The table below has 13 films with (010) faces that contain silicon in it. The columns are mean nearest-neighbour distance and surface energy. None of it is measured. It all comes from MACE-MPA-0 runs in MACE 0.3.16.

```
crystal,crystal structure,film,mean nearest-neighbour distance (Å),surface energy (J/m²)
Zn2SiO4(010),Pbam,9.4 Å,1.8541,0.82
ScCoSi(010),Pnma,4.0 Å,2.3131,1.77
CoNiSiGe(010),Pmn2_1,10.6 Å,2.3174,1.68
Ni3Pd2PtSi3(010),Amm2,5.2 Å,2.3440,1.65
Ni2Pd4Si3(010),Amm2,15.9 Å,2.3642,1.69
PtSi(010),Pnma,9.1 Å,2.4049,1.49
PdPtSi2(010),Pmc2_1,18.0 Å,2.4224,1.75
ZrTiSi4(010),Amm2,5.4 Å,2.4995,1.98
HfTiSi2(010),Pmc2_1,15.4 Å,2.5069,2.24
TaWSi4(010),Cmmm,4.0 Å,2.5251,2.07
CrWSi2Ge2(010),Amm2,6.9 Å,2.5573,1.39
TaW2Si4Ge2(010),Cm,9.2 Å,2.5867,1.64
TiTaSi2(010),Immm,6.8 Å,2.5961,1.28
```

The surface energy runs from 0.82 J/m² for Zn2SiO4(010) up to 2.24 J/m² for HfTiSi2(010). Sort by the mean nearest-neighbour distance and look at the surface energy. It jumps around. No clear relation.